The c-axis Drude plasma energy and density of states near the Fermi level below are computed values. We got them with r2SCAN in the unnamed code, for 8 crystals of two elements.

```
crystal            c-axis Drude plasma energy (eV)  DOS within 0.2 eV of the Fermi level (states/eV per atom)
ZrGa3 (I4/mmm)                                 4.9                                                        0.3
Zr3Sn (I4/mmm)                                 3.2                                                        0.9
CuPt (P4/mmm)                                  6.4                                                        0.9
AlPt (I4_1/amd)                                4.7                                                        0.2
NiCu3 (P-6m2)                                  5.8                                                        0.5
CdSi2 (CdI2 type)                              6.6                                                        0.2
IrRu (P4/mmm)                                 10.0                                                        0.9
NiCu3 (P4/mmm)                                 6.5                                                        0.5
```

For the c-axis Drude plasma energy, the two ends are IrRu at 10.0 eV and Zr3Sn at 3.2 eV. Sort by the density of states near the Fermi level and look at the c-axis Drude plasma energy. It jumps around. No clear relation.